The table below lists 8 crystals of space group Cm. For each crystal it gives the minimum direct gap, density and effective electron mass. All values were calculated with PBEsol in GPAW 26.7.0.

\begin{tabular}{lrrr}
\hline
crystal & minimum direct gap (eV) & density (g/cm³) & electron mass (mₑ) \\
\hline
CsSrCl3 & 5.18 & 3.067 & 0.4 \\
B2PN & 1.02 & 3.241 & 0.5 \\
RbPTeH2O3 & 2.92 & 3.507 & 0.6 \\
Sc2GeSnO7 & 3.56 & 4.462 & 0.5 \\
Zn4TeS3 & 0.86 & 4.744 & 0.2 \\
ZnCd3Te4 & 0.74 & 5.871 & 0.1 \\
ZnCd4Te5 & 0.74 & 5.883 & 0.1 \\
Zn5HgTe6 & 0.87 & 6.227 & 0.1 \\
\hline
\end{tabular}

There is a tendency in the table. Crystals with a larger effective electron mass generally show a lower density. It holds for most crystals, but not necessarily for all. The trend has exceptions, and RbPTeH2O3 and CsSrCl3 are one example. RbPTeH2O3 has a larger effective electron mass than CsSrCl3 (0.6 mₑ versus 0.4 mₑ). Still, the density of RbPTeH2O3 is higher (3.507 g/cm³ versus 3.067 g/cm³). Let us start with the density. Zn5HgTe6 has the highest density in the table, at 6.227 g/cm³. CsSrCl3 has the lowest, at 3.067 g/cm³.